Table of minimum direct gap, formation energy and density for crystals of space group P222_1

Below are 6 crystals of space group P222_1. For each, the table gives minimum direct gap, formation energy and density as calculated with PBEsol in VASP.

```
crystal,minimum direct gap (eV),formation energy (eV/atom),density (g/cm³)
ScInAu2S4,1.185,-0.635,6.20
GaC2N,0.598,0.628,5.46
ScInCu2S4,0.922,-0.837,4.20
BC2N,1.992,-0.257,3.48
AlC2N,0.504,0.369,3.35
Li2ScInS4,2.642,-1.263,2.80
```

Formation energy and minimum direct gap tend to move in opposite directions. Where the formation energy is higher, the minimum direct gap is mostly smaller. BC2N goes against this: its formation energy is higher than that of ScInCu2S4 (-0.257 eV/atom against -0.837 eV/atom), yet its minimum direct gap is larger (1.992 eV against 0.922 eV). For BC2N 1.992 eV, AlC2N 0.504 eV, GaC2N 0.598 eV, only one element differs, going down its group. The minimum direct gap is not monotonic along the series. The minimum direct gap of Li2ScInS4 is 2.642 eV, the largest here. The minimum direct gap of AlC2N is 0.504 eV, the smallest here.

Whether each crystal can be made is not shown by calculations like these. Some may exist only on paper.